Table of computed densities of states near the Fermi level for crystals that contain lanthanum

We compute the densities of states near the Fermi level of 15 crystals that contain lanthanum with PW91, using FLEUR, and collect the results in the table below. The geometries stem from an earlier relaxation at the PBEsol level. We obtain the mean atomic mass from the chemical formula, not from the calculations.

| crystal | structure | mean atomic mass (u) | DOS within 0.2 eV of the Fermi level (states/eV per atom) |
|---|---|---|---|
| LaH2 | fluorite | 47 | 0.321 |
| LaAgO3 | cubic perovskite | 59 | 0.173 |
| La2PtSiO6 | R-3 | 60 | 0.770 |
| La2PtSnO6 | R-3 | 69 | 0.430 |
| CsLaNi4As4 | C2/m | 81 | 0.681 |
| LaPd2Si2 | I4/mmm | 82 | 0.518 |
| LaRuSi | P4/nmm | 89 | 0.727 |
| LaGaRu | P4/nmm | 103 | 0.466 |
| LaGaInPd | Cmmm | 107 | 0.683 |
| La2NiSiTe6 | P4/mmm | 113 | 0.549 |
| La2Ge | P6_3/mmc | 117 | 1.421 |
| SrLaBi | Imm2 | 145 | 1.130 |
| LaPt3B | P6/mmm | 147 | 0.488 |
| LaBi | rock salt | 174 | 0.145 |
| LaPt2 | cubic Laves | 176 | 0.373 |

The highest density of states near the Fermi level belongs to La2Ge (1.421 states/eV per atom) and the lowest density of states near the Fermi level to LaBi (0.145 states/eV per atom). Across the table, the density of states near the Fermi level gives no clear indication of the mean atomic mass.

Such calculations cannot tell whether each crystal is accessible in practice. Some of the structures exist only on paper.